Computed longitudinal speed of sound, density, formation energy and elastic constant C11 of crystals that contain indium

The longitudinal speed of sound, density, formation energy and elastic constant C11 shown here for 10 crystals that contain indium were obtained by calculation, with MACE-MPA-0+D3(BJ) as the method and MACE as the program.

| crystal | longitudinal speed of sound (km/s) | density (g/cm³) | formation energy (eV/atom) | C11 (GPa) |
|---|---|---|---|---|
| AlIn2AsP2 (P3m1) | 5.08 | 4.432 | −0.253 | 125 |
| InP (zinc blende) | 4.85 | 4.662 | −0.177 | 95 |
| ScInN2 (R3m) | 5.98 | 5.181 | −0.880 | 209 |
| InPO4 (I4_1/amd) | 6.84 | 5.181 | −2.214 | 235 |
| GaInCdSe4 (I-4) | 3.39 | 5.376 | −0.606 | 52 |
| AlGaIn3Sb5 (R3m) | 3.70 | 5.400 | −0.049 | 80 |
| InSb (zinc blende) | 3.45 | 5.652 | −0.040 | 56 |
| AlInCu2O4 (P-3m1) | 5.79 | 5.784 | −1.653 | 181 |
| AlGa2InO6 (R3) | 7.15 | 6.168 | −2.274 | 348 |
| Y2ScInN4 (R3m) | 7.19 | 6.190 | −1.397 | 340 |

If we compare the elastic constant C11 with the longitudinal speed of sound, we find that the two rise together for the most part. The tendency does not always hold. For AlGa2InO6 the elastic constant C11 is 348 GPa, for Y2ScInN4 it is 340 GPa. The longitudinal speed of sound of AlGa2InO6 is 7.15 km/s, which is lower than the 7.19 km/s of Y2ScInN4. Among the crystals, 3 contain oxygen. Their mean elastic constant C11 is 255 GPa, whereas that of the others is 137 GPa.